**Crystals that contain aluminium: Poisson's ratio and formation energy**

Each row of the table is one of 15 crystals that contain aluminium. The columns give the Poisson's ratio and formation energy. All entries were obtained with PBEsol in Quantum ESPRESSO 7.5.

| crystal | Poisson's ratio | formation energy (eV/atom) |
|---|---|---|
| TaAlC2 (R-3m) | 0.26 | −0.148 |
| Al4Sb3As (P-43m) | 0.27 | −0.180 |
| Al3Sb2As (I-4m2) | 0.27 | −0.204 |
| AlHgSbSe (R3m) | 0.31 | −0.239 |
| Al2SbP (P3m1) | 0.28 | −0.266 |
| AlCuTe2 (I-42d) | 0.31 | −0.275 |
| SrAl2H2 (P-3m1) | 0.15 | −0.345 |
| Al3In2As3P2 (R3m) | 0.28 | −0.351 |
| ZnAlAsS (R3m) | 0.28 | −0.624 |
| Al2PN (R3m) | 0.29 | −0.698 |
| TiAl2Pt (P4/mmm) | 0.32 | −0.709 |
| La6AlInN2 (Fm-3m) | 0.24 | −0.878 |
| Al2BN3 (P3m1) | 0.29 | −1.146 |
| Al5GaN6 (P31m) | 0.26 | −1.348 |
| YScAlN3 (P3m1) | 0.25 | −1.629 |

Sorted by Poisson's ratio, the table starts with SrAl2H2 at 0.15. It ends with TiAl2Pt at 0.32. Sorting the crystals by formation energy does not put them in any clear order of Poisson's ratio. SrAl2H2 and Al3In2As3P2 are close in formation energy, with −0.345 eV/atom and −0.351 eV/atom. They are far apart in Poisson's ratio, with 0.15 and 0.28.